Below are 9 crystals of space group P6_3/mmc with their minimum direct gap, mean nearest-neighbour distance and density. We computed them with r2SCAN+rVV10, using VASP. Mean atomic masses come from the formulas, not from the calculations.

| crystal | minimum direct gap (eV) | mean atomic mass (u) | mean nearest-neighbour distance (Å) | density (g/cm³) |
|---|---|---|---|---|
| Na3Bi | 0.276 | 69.49 | 3.154 | 3.82 |
| Na3Sb | 1.010 | 47.68 | 3.095 | 2.76 |
| Na3As | 0.714 | 35.97 | 2.927 | 2.47 |
| WTe2 | 1.069 | 146.35 | 2.721 | 9.44 |
| SnS2 | 0.564 | 60.94 | 2.610 | 4.46 |
| HfS2 | 1.225 | 80.87 | 2.557 | 6.05 |
| GaS | 2.207 | 50.89 | 2.329 | 3.91 |
| ScN | 1.535 | 29.48 | 2.145 | 3.65 |
| LiO | 2.749 | 11.47 | 1.782 | 2.43 |

A larger minimum direct gap tends to go with a smaller mean nearest-neighbour distance. Na3Sb is an exception. Its minimum direct gap is larger than that of SnS2 (1.010 eV against 0.564 eV), but its mean nearest-neighbour distance is larger (3.095 Å against 2.610 Å). The 3 crystals that contain sodium have a mean minimum direct gap of 0.667 eV. For the others, the mean is 1.558 eV.